Using the unnamed code with PBE, defect formation energy, maximum shift of a host atom, outward shift of the neighbours and density of states near the Fermi level were computed for 15 point defects in crystals that contain indium, and these values make up the table below.

```
crystal	crystal structure	defect	defect formation energy (eV)	max. shift of a host atom (Å)	mean outward shift of neighbours (Å)	DOS within 0.4 eV of the Fermi level (states/eV per atom)
Ga2In2Sb3As	R3m	As-on-In antisite (site 2 of 2), cell of 32 atoms	0.99	0.048	-0.02	0.138
ScNbInC	P6_3mc	Nb-on-In antisite, cell of 32 atoms	1.88	0.050	-0.02	0.526
GaIn6Sb7	R3m	In-on-Sb antisite (site 2 of 7), cell of 42 atoms	1.29	0.053	-0.03	0.162
Hf3InN4	Pm-3m	Hf-on-In antisite, cell of 32 atoms	-4.57	0.054	-0.02	0.294
ZrTiInN	P-6m2	In-on-Ti antisite, cell of 32 atoms	3.60	0.138	0.11	0.495
In2CN	R-3m	N vacancy, cell of 27 atoms	-0.79	0.138	0.14	0.364
Mg3ZnIn2	P-62m	In vacancy, cell of 35 atoms	0.52	0.139	-0.08	0.413
GaInAsN	R3m	As-on-In antisite, cell of 28 atoms	2.05	0.149	0.02	0.095
Sc3Al2InSb6	P4mm	Al-on-In antisite, cell of 48 atoms	-0.16	0.167	-0.15	0.433
In2Te3	Immm	Te vacancy (site 4 of 4), cell of 29 atoms	-0.75	0.179	0.06	0.438
In2TeSe	P4/mmm	Se-on-In antisite (next to 4 Se and 2 Te), cell of 32 atoms	0.89	0.329	0.13	0.384
InSb	Cmcm	Sb-on-In antisite (site 1 of 2), cell of 24 atoms	0.25	0.370	0.02	0.439
Ga4In2Sb5P	Pm	Sb-on-In antisite (next to 1 P and 3 Sb), cell of 24 atoms	1.25	0.379	0.10	0.169
GaInTe2	P4/mmm	Ga-on-Te antisite (next to 4 Ga and 2 In), cell of 32 atoms	0.88	0.449	-0.19	0.391
Li2In2Ag	R3m	Li-on-In antisite (next to 4 Ag, 3 In and 7 Li), cell of 35 atoms	-0.36	0.457	-0.09	0.251
```

For this set, knowing density of states near the Fermi level tells us little about defect formation energy. Splitting the table helps. For the 5 crystals that contain gallium, the mean density of states near the Fermi level is 0.191 states/eV per atom, and for the remaining ones it is 0.404 states/eV per atom. Reading down the column, the Nb-on-In antisite in ScNbInC has the highest density of states near the Fermi level, 0.526 states/eV per atom, and the As-on-In antisite in GaInAsN the lowest, 0.095 states/eV per atom. All defects here are neutral. Their energies refer to atoms exchanged with the pure elements.